This entry collects 17 crystals that contain carbon. For each one I list the Debye temperature and bulk modulus, calculated in VASP at the PBEsol level. These calculations don't tell me whether all of these crystals can actually be made. Some exist only on paper.

| crystal | elastic Debye temperature (K) | bulk modulus (GPa) |
|---|---|---|
| LiAlC (P6_3/mmc) | 706.7 | 74 |
| Zn2Ni6C (Fm-3m) | 476.2 | 209 |
| Si5Ge2C (P-42m) | 550.4 | 104 |
| LaCN2F (Cmcm) | 403.0 | 106 |
| KAlC2O6 (R-3) | 548.9 | 65 |
| LiAlC2O6 (R-3) | 691.5 | 84 |
| Hf2Nb2PC2N (I4/mmm) | 545.6 | 244 |
| VWC (I-4m2) | 502.7 | 248 |
| TaMoC2 (Imm2) | 614.4 | 337 |
| TiSi2C3 (P3m1) | 720.6 | 198 |
| Si7C (P3m1) | 620.8 | 101 |
| Si5CN8 (F-43m) | 1223.8 | 314 |
| Ti8CN3 (Cmmm) | 736.4 | 213 |
| Al2TeC (I-42d) | 434.7 | 94 |
| ZrSiC2 (P6_3mc) | 447.4 | 166 |
| AlSiCN (P3m1) | 1002.9 | 210 |
| Sc2C3N6 (C2/m) | 664.5 | 125 |

- Si5CN8 has the highest Debye temperature in the table (1223.8 K), and LaCN2F has the lowest Debye temperature (403.0 K).
- I checked whether the bulk modulus tracks the Debye temperature, and in this set it does not in any clear way.
- Similar Debye temperature, different bulk modulus: LiAlC has 706.7 K and 74 GPa, TiSi2C3 has 720.6 K and 198 GPa.
- Averaged over the 6 crystals that contain nitrogen, the Debye temperature is 762.7 K. For the rest it is 574.0 K.